Computed distance to the site's neighbours and change in volume per atom for point defects in crystals that contain silver

We calculated the distance to the site's neighbours and change in volume per atom of 11 point defects in crystals that contain silver with r2SCAN+SOC, using the unnamed plane-wave code, and the results are given below.

| crystal | crystal structure | defect | mean distance to neighbours (Å) | change in volume (%) |
|---|---|---|---|---|
| AlAgO2 | R-3m | Sn-doped, cell of 28 atoms | 2.0546 | 5.5 |
| BeAg2SiS4 | I-4 | Ge-doped, cell of 40 atoms | 2.2294 | 0.7 |
| Ag2S3 | Fdd2 | Cu-doped, cell of 30 atoms | 2.2309 | -6.1 |
| CuAg2PSe4 | I-4 | Ge-doped, cell of 40 atoms | 2.3817 | 0.6 |
| AgPtBi2 | P-3m1 | Si-doped, cell of 36 atoms | 2.5593 | -1.6 |
| AgInTe2 | P-4m2 | Ga-doped, cell of 32 atoms | 2.6689 | -1.3 |
| VAg3Te4 | P-43m | 25% Bi | 2.7815 | -0.5 |
| Cu3Ag3Sn2 | Pm | 16.7% Ni | 2.8020 | -3.5 |
| Ag | fcc | Ir-doped, cell of 27 atoms | 2.8671 | -0.8 |
| Li4Ag2PbBi | R3m | In-doped, cell of 32 atoms | 2.9553 | 2.3 |
| CdAg2GeTe2Se2 | C2 | Pb-doped, cell of 32 atoms | 3.0121 | 2.3 |

The values showed no evident connection between distance to the site's neighbours and change in volume per atom. For change in volume per atom, the extremes were Sn-doped AlAgO2 at 5.5 % and Cu-doped Ag2S3 at -6.1 %. Although Ge-doped BeAg2SiS4 and Cu-doped Ag2S3 were nearly equal in distance to the site's neighbours (2.2294 Å, 2.2309 Å), the change in volume per atom was 0.7 % for Ge-doped BeAg2SiS4 and -6.1 % for Cu-doped Ag2S3.